For 13 crystals of space group P4mm, the formation energy, density of states near the Fermi level, degree of spin polarisation near the Fermi level and maximum atomic spin moment given below were calculated with PBE in GPAW.

```json
[
  {"crystal": "FeIrBi2O6", "formation energy (eV/atom)": -0.85, "DOS within 0.2 eV of the Fermi level (states/eV per atom)": 0.4, "degree of spin polarisation (%)": 39.8, "max. spin moment of an atom (μB)": 3.62},
  {"crystal": "TiAlCoAg", "formation energy (eV/atom)": -0.28, "DOS within 0.2 eV of the Fermi level (states/eV per atom)": 0.8, "degree of spin polarisation (%)": 28.0, "max. spin moment of an atom (μB)": 0.49},
  {"crystal": "CeTi2Sn2Sb", "formation energy (eV/atom)": -0.26, "DOS within 0.2 eV of the Fermi level (states/eV per atom)": 2.3, "degree of spin polarisation (%)": 52.8, "max. spin moment of an atom (μB)": 0.74},
  {"crystal": "HfFeCo3Ni3", "formation energy (eV/atom)": -0.18, "DOS within 0.2 eV of the Fermi level (states/eV per atom)": 0.8, "degree of spin polarisation (%)": 61.5, "max. spin moment of an atom (μB)": 2.84},
  {"crystal": "TiCoRuW", "formation energy (eV/atom)": -0.17, "DOS within 0.2 eV of the Fermi level (states/eV per atom)": 0.7, "degree of spin polarisation (%)": 12.7, "max. spin moment of an atom (μB)": 0.89},
  {"crystal": "VInSi2S2", "formation energy (eV/atom)": -0.14, "DOS within 0.2 eV of the Fermi level (states/eV per atom)": 0.5, "degree of spin polarisation (%)": 45.0, "max. spin moment of an atom (μB)": 0.71},
  {"crystal": "FeNiPtMo", "formation energy (eV/atom)": -0.12, "DOS within 0.2 eV of the Fermi level (states/eV per atom)": 0.8, "degree of spin polarisation (%)": 31.4, "max. spin moment of an atom (μB)": 2.80},
  {"crystal": "TiFeCoCu", "formation energy (eV/atom)": -0.06, "DOS within 0.2 eV of the Fermi level (states/eV per atom)": 0.7, "degree of spin polarisation (%)": 44.9, "max. spin moment of an atom (μB)": 1.98},
  {"crystal": "CrFeNiPt", "formation energy (eV/atom)": -0.05, "DOS within 0.2 eV of the Fermi level (states/eV per atom)": 1.0, "degree of spin polarisation (%)": 11.6, "max. spin moment of an atom (μB)": 2.76},
  {"crystal": "MnFe4Co2Ni3", "formation energy (eV/atom)": 0.00, "DOS within 0.2 eV of the Fermi level (states/eV per atom)": 1.0, "degree of spin polarisation (%)": 11.7, "max. spin moment of an atom (μB)": 2.62},
  {"crystal": "Mn2Al2GaPb", "formation energy (eV/atom)": 0.03, "DOS within 0.2 eV of the Fermi level (states/eV per atom)": 0.4, "degree of spin polarisation (%)": 18.6, "max. spin moment of an atom (μB)": 2.12},
  {"crystal": "Co2NiCu4Pt", "formation energy (eV/atom)": 0.04, "DOS within 0.2 eV of the Fermi level (states/eV per atom)": 0.7, "degree of spin polarisation (%)": 53.5, "max. spin moment of an atom (μB)": 1.72},
  {"crystal": "Li3Mn2Zn3", "formation energy (eV/atom)": 0.12, "DOS within 0.2 eV of the Fermi level (states/eV per atom)": 0.6, "degree of spin polarisation (%)": 40.9, "max. spin moment of an atom (μB)": 3.59}
]
```

At the top of the formation energy scale stands Li3Mn2Zn3 with 0.12 eV/atom, at the bottom FeIrBi2O6 with -0.85 eV/atom. Knowing the maximum atomic spin moment of a crystal in this set says little about its formation energy.